Density, volume per atom and shear modulus of crystals of space group Cmmm, calculated values

Using SevenNet at the SevenNet-l3i5 level, I obtained the density, volume per atom and shear modulus of 9 crystals of space group Cmmm, as listed below.

| crystal | density (g/cm³) | volume per atom (Å³) | shear modulus (GPa) |
|---|---|---|---|
| In4SbAs3 | 6.67 | 25.070 | 17 |
| ZrTiN | 5.90 | 14.357 | 49 |
| LaTaO4 | 7.04 | 15.083 | 53 |
| Sr4TiRuO8 | 5.30 | 14.046 | 61 |
| SrLi2TaNbO7 | 5.47 | 12.330 | 71 |
| YTaO4 | 6.76 | 13.659 | 72 |
| Ba3Ru2SnO9 | 6.99 | 13.892 | 74 |
| ScTaO4 | 6.57 | 12.203 | 88 |
| Ti3CrC2N2 | 5.35 | 9.612 | 149 |

The shear modulus ranges from 17 GPa for In4SbAs3 up to 149 GPa for Ti3CrC2N2. Crystals with a larger volume per atom mostly have a lower shear modulus. One counterexample is Ba3Ru2SnO9 compared with SrLi2TaNbO7. Its volume per atom is larger (13.892 Å³ versus 12.330 Å³), while its shear modulus is higher (74 GPa versus 71 GPa).